We calculated the maximum zone-centre phonon frequency without LO shift, minimum optical phonon frequency and density of states at the Fermi level of 8 crystals of space group R3m. The method was PBEsol, and the program was the unnamed code. The results are in the table.

```json
[
  {"crystal": "ZrTaNbVC4", "max. phonon at Γ, no LO shift (cm⁻¹)": 687.4, "min. optical phonon at Γ (cm⁻¹)": 113.2, "DOS at the Fermi level (states/eV per atom)": 0.423},
  {"crystal": "GaInSbAs", "max. phonon at Γ, no LO shift (cm⁻¹)": 239.7, "min. optical phonon at Γ (cm⁻¹)": 41.6, "DOS at the Fermi level (states/eV per atom)": 0.099},
  {"crystal": "TlBAsP", "max. phonon at Γ, no LO shift (cm⁻¹)": 706.1, "min. optical phonon at Γ (cm⁻¹)": 43.6, "DOS at the Fermi level (states/eV per atom)": 0.162},
  {"crystal": "NbSiC2", "max. phonon at Γ, no LO shift (cm⁻¹)": 699.0, "min. optical phonon at Γ (cm⁻¹)": 137.2, "DOS at the Fermi level (states/eV per atom)": 0.499},
  {"crystal": "BBiAsP", "max. phonon at Γ, no LO shift (cm⁻¹)": 581.2, "min. optical phonon at Γ (cm⁻¹)": 41.1, "DOS at the Fermi level (states/eV per atom)": 0.360},
  {"crystal": "InTlPN", "max. phonon at Γ, no LO shift (cm⁻¹)": 431.0, "min. optical phonon at Γ (cm⁻¹)": 41.1, "DOS at the Fermi level (states/eV per atom)": 0.194},
  {"crystal": "Ga2BiSb", "max. phonon at Γ, no LO shift (cm⁻¹)": 205.0, "min. optical phonon at Γ (cm⁻¹)": 34.2, "DOS at the Fermi level (states/eV per atom)": 0.037},
  {"crystal": "BSbAsP", "max. phonon at Γ, no LO shift (cm⁻¹)": 607.8, "min. optical phonon at Γ (cm⁻¹)": 57.7, "DOS at the Fermi level (states/eV per atom)": 0.195}
]
```

The density of states at the Fermi level was highest for NbSiC2 (0.499 states/eV per atom) and lowest for Ga2BiSb (0.037 states/eV per atom). Minimum optical phonon frequency and density of states at the Fermi level tended to rise together. A higher minimum optical phonon frequency usually came with a higher density of states at the Fermi level. The tendency failed for TlBAsP and BBiAsP. TlBAsP had a higher minimum optical phonon frequency (43.6 cm⁻¹ against 41.1 cm⁻¹). But its density of states at the Fermi level of 0.162 states/eV per atom was lower than the 0.360 states/eV per atom of BBiAsP. The 3 crystals that contain antimony had a mean density of states at the Fermi level of 0.110 states/eV per atom. The others averaged 0.328 states/eV per atom. By minimum optical phonon frequency, GaInSbAs and BBiAsP were almost twins, with 41.6 cm⁻¹ and 41.1 cm⁻¹. By density of states at the Fermi level they were not, with 0.099 states/eV per atom and 0.360 states/eV per atom.